Calculated band gaps of crystals of two elements

I ran HISS calculations in the unnamed plane-wave code for 11 crystals of two elements, and the table gives the resulting band gaps. These values refer to structures relaxed beforehand with r2SCAN. Unlike the other columns, the mean atomic mass is taken from the formula rather than from any calculation.

```json
[
  {"crystal": "Ta2O5 (C2/c)", "mean atomic mass (u)": 63.13, "band gap (eV)": 5.5},
  {"crystal": "ZnO (rock salt)", "mean atomic mass (u)": 40.69, "band gap (eV)": 3.8},
  {"crystal": "Ag3Sn (Pmmn)", "mean atomic mass (u)": 110.58, "band gap (eV)": 0.0},
  {"crystal": "Ta8Au (I4/mmm)", "mean atomic mass (u)": 182.73, "band gap (eV)": 0.0},
  {"crystal": "Ba2Sr7 (P-3m1)", "mean atomic mass (u)": 98.67, "band gap (eV)": 0.0},
  {"crystal": "Ta6Al7 (R-3m)", "mean atomic mass (u)": 98.04, "band gap (eV)": 0.0},
  {"crystal": "GaSb (R-3m)", "mean atomic mass (u)": 95.74, "band gap (eV)": 0.7},
  {"crystal": "Si7Sn (Amm2)", "mean atomic mass (u)": 39.41, "band gap (eV)": 1.0},
  {"crystal": "ZnSe (zinc blende)", "mean atomic mass (u)": 72.18, "band gap (eV)": 2.9},
  {"crystal": "AuSn (CsCl type)", "mean atomic mass (u)": 157.84, "band gap (eV)": 0.0},
  {"crystal": "ZrO2 (Pbca)", "mean atomic mass (u)": 41.07, "band gap (eV)": 6.3}
]
```

Of the crystals listed, 3 contain oxygen. Their mean band gap is 5.2 eV, while the others have a mean of 0.6 eV. The band gap and the mean atomic mass broadly move in opposite directions. Crystals with a larger band gap mostly have a lower mean atomic mass. Compare Ta2O5 with Si7Sn. The band gap is 5.5 eV for Ta2O5 and 1.0 eV for Si7Sn, so it is larger for Ta2O5, yet the mean atomic mass of Ta2O5, 63.13 u, is higher than the 39.41 u of Si7Sn.